Minimum direct gap, electron affinity and surface energy computed for a set of films with (110) faces

The table lists 13 films with (110) faces with their minimum direct gap, electron affinity and surface energy. We calculated these values with r2SCAN+D3(BJ), using the unnamed plane-wave code.

| crystal | crystal structure | film | minimum direct gap (eV) | electron affinity (eV) | surface energy (J/m²) |
|---|---|---|---|---|---|
| MgHgTe2(110) | I-42d | 13.7 Å | 1.7 | 3.899 | 0.4 |
| CdF2(110) | fluorite | 15.2 Å | 3.8 | 4.040 | 0.8 |
| BeSnP2(110) | I-42d | 7.6 Å | 1.3 | 4.560 | 1.2 |
| GaAlP2(110) | I-42d | 9.6 Å | 1.8 | 4.460 | 1.1 |
| LiZnP(110) | half-Heusler | 10.2 Å | 1.7 | 2.807 | 0.9 |
| HfO2(110) | P2_1/c | 10.8 Å | 4.4 | 1.695 | 1.8 |
| Li2ClF(110) | P4/mmm | 11.8 Å | 7.3 | 0.639 | 0.1 |
| ZnO(110) | P4_2/mnm | 5.9 Å | 1.9 | 4.635 | 1.2 |
| SnO2(110) | rutile | 10.2 Å | 1.4 | 6.227 | 1.6 |
| ZnCN2(110) | I-42d | 9.3 Å | 4.0 | 2.722 | 0.5 |
| LaSO(110) | Cmce | 13.4 Å | 2.1 | 1.611 | 1.2 |
| Sr2SnO4(110) | Cmce | 10.4 Å | 2.9 | 2.573 | 1.5 |
| SrCaSbI(110) | P4/mmm | 6.6 Å | 1.2 | 2.816 | 0.4 |

No systematic dependence of the surface energy on the electron affinity appears in these data. Averaged over the 5 crystals that contain oxygen, the surface energy is 1.5 J/m². The other crystals give a mean of 0.7 J/m².